## Formation energy, lattice parameter a and density of states near the Fermi level of crystals of the WC type

The formation energy, lattice parameter a and density of states near the Fermi level of 7 crystals of the WC type follow. They were calculated with VASP, using revTPSS. Mean atomic mass comes from the chemical formula alone, not from the calculations.

| crystal | formation energy (eV/atom) | a (Å) | mean atomic mass (u) | DOS within 0.2 eV of the Fermi level (states/eV per atom) |
|---|---|---|---|---|
| FePd | 0.035 | 2.68 | 81.1 | 0.9 |
| NiPd | 0.115 | 2.66 | 82.6 | 1.8 |
| TaN | -1.208 | 2.93 | 97.5 | 0.0 |
| ZnPb | 0.267 | 3.44 | 136.3 | 0.4 |
| MgPb | -0.028 | 3.41 | 115.8 | 0.5 |
| LiPd | -0.334 | 2.75 | 56.7 | 0.3 |
| LiPb | -0.202 | 3.41 | 107.1 | 0.4 |

The mean atomic mass and the lattice parameter a tend to rise together. A higher mean atomic mass usually comes with a larger lattice parameter a. Compare NiPd and LiPd. The mean atomic mass of NiPd is higher: 82.6 u against 56.7 u. But its lattice parameter a is smaller: 2.66 Å against 2.75 Å.

The lattice parameter a is largest for ZnPb, 3.44 Å, and smallest for NiPd, 2.66 Å. Crystals that contain lead: 3 entries, mean lattice parameter a 3.42 Å. All others: mean lattice parameter a 2.75 Å.